The volume per atom and formation energy of 13 crystals that contain indium were calculated with PET-MAD-S 1.6 in UPET 0.3.1 and are tabulated below. Mean atomic masses derive from the formulas, not from the calculations.

\begin{tabular}{lrrrr}
\hline
crystal & structure & volume per atom (Å³) & formation energy (eV/atom) & mean atomic mass (u) \\
\hline
Zr3In2Pb3N2 & P-4m2 & 23.04 & -0.3446 & 115 \\
In3SbAs2 & I-4m2 & 30.48 & -0.3153 & 103 \\
InPd2As & Pmn2\_1 & 17.66 & -0.4794 & 101 \\
AlIn4Sb3As2 & R3m & 31.18 & -0.2784 & 100 \\
Ga3InSb2As2 & R3m & 27.28 & -0.3023 & 90 \\
KGaIn2 & F-43m & 26.84 & 0.0002 & 85 \\
Ga3In2As5 & R3m & 25.08 & -0.3901 & 81 \\
AlIn & WC type & 20.93 & 0.2249 & 71 \\
Al2In2AsP3 & Pmm2 & 23.58 & -0.5218 & 56 \\
InAlN2 & Pmc2\_1 & 12.74 & -0.8508 & 42 \\
Al4In2PN5 & P3m1 & 13.42 & -0.8406 & 37 \\
Al3In2BN6 & Cm & 11.16 & -0.7860 & 34 \\
InB4N5 & R3m & 7.46 & -0.5931 & 23 \\
\hline
\end{tabular}

InAlN2 has the lowest formation energy (-0.8508 eV/atom), and AlIn the highest (0.2249 eV/atom). A larger volume per atom tends to go with a higher formation energy. Although the volume per atom of In3SbAs2 is larger than that of AlIn (30.48 Å³ against 20.93 Å³), its formation energy is lower (-0.3153 eV/atom against 0.2249 eV/atom). InAlN2 and InB4N5 also depart from the tendency: InAlN2 has the larger volume per atom (12.74 Å³ against 7.46 Å³), yet its formation energy is lower (-0.8508 eV/atom against -0.5931 eV/atom). The formation energy averages -0.6830 eV/atom among the 5 crystals that contain nitrogen and -0.2578 eV/atom among the rest.